**Computed band gaps for a set of crystals that contain nitrogen**

For 13 crystals that contain nitrogen, the band gaps were calculated with G0W0@PBE, using VASP. The results are given in the table below. Before these calculations, the structures were relaxed with PBE. Unlike the other columns, the mean atomic mass comes from the formula alone, not from the calculations.

```json
[
  {"crystal": "GaInN2", "structure": "Cm", "band gap (eV)": 0.844, "mean atomic mass (u)": 53.1},
  {"crystal": "Ga2InN3", "structure": "P-3m1", "band gap (eV)": 0.856, "mean atomic mass (u)": 49.4},
  {"crystal": "MgGeN2", "structure": "R3m", "band gap (eV)": 1.079, "mean atomic mass (u)": 31.2},
  {"crystal": "YAlIn2N4", "structure": "Cm", "band gap (eV)": 1.306, "mean atomic mass (u)": 50.2},
  {"crystal": "ScGa3N4", "structure": "P-6m2", "band gap (eV)": 1.631, "mean atomic mass (u)": 38.8},
  {"crystal": "GePN3", "structure": "Amm2", "band gap (eV)": 2.034, "mean atomic mass (u)": 29.1},
  {"crystal": "RbMgScN2", "structure": "P-4m2", "band gap (eV)": 2.206, "mean atomic mass (u)": 36.5},
  {"crystal": "Ca2NCl", "structure": "P-3m1", "band gap (eV)": 3.258, "mean atomic mass (u)": 32.4},
  {"crystal": "Ga3AlN4", "structure": "Cm", "band gap (eV)": 3.448, "mean atomic mass (u)": 36.5},
  {"crystal": "AlBN2", "structure": "Cm", "band gap (eV)": 3.588, "mean atomic mass (u)": 16.5},
  {"crystal": "Al3InN4", "structure": "P-43m", "band gap (eV)": 3.654, "mean atomic mass (u)": 31.5},
  {"crystal": "ScAlN2", "structure": "Pmn2_1", "band gap (eV)": 3.710, "mean atomic mass (u)": 25.0},
  {"crystal": "Al5InN6", "structure": "P31m", "band gap (eV)": 4.212, "mean atomic mass (u)": 27.8}
]
```

- The mean atomic mass and the band gap mostly move in opposite directions. A crystal with a higher mean atomic mass usually has a smaller band gap.
- One exception: RbMgScN2 has a higher mean atomic mass than MgGeN2 (36.5 u against 31.2 u), while the band gap of RbMgScN2 is larger (2.206 eV against 1.079 eV).
- Of the crystals in the table, 6 contain aluminium. Their mean band gap is 3.320 eV, while the remaining crystals average 1.701 eV.